The table lists the densities of states near the Fermi level of 13 crystals of space group P3m1 that contain nitrogen, calculated with SCAN in VASP 6.6.1. Geometries were taken from a prior relaxation with r2SCAN. The mean atomic mass requires no calculation, since it is fixed by the chemical formula.

| crystal | DOS within 0.2 eV of the Fermi level (states/eV per atom) | mean atomic mass (u) |
|---|---|---|
| TaNbCN | 0.488 | 74.97 |
| HfTiNbN3 | 0.371 | 60.21 |
| ZrNb2CN2 | 0.406 | 52.84 |
| ZrHfNbN3 | 0.330 | 67.44 |
| HfMoCN | 0.617 | 75.11 |
| AlGa2PN2 | 0.058 | 37.57 |
| AlGaAsN | 0.066 | 46.41 |
| HfNb2CN2 | 0.391 | 67.39 |
| Ta2Mo2CN3 | 0.308 | 75.98 |
| Nb2MoCN2 | 0.511 | 53.63 |
| ZrHfTiN3 | 0.344 | 59.93 |
| ZrHfRuN3 | 0.329 | 68.80 |
| TiNb2CN2 | 0.432 | 45.62 |

No clear relation between mean atomic mass and density of states near the Fermi level is apparent in this table.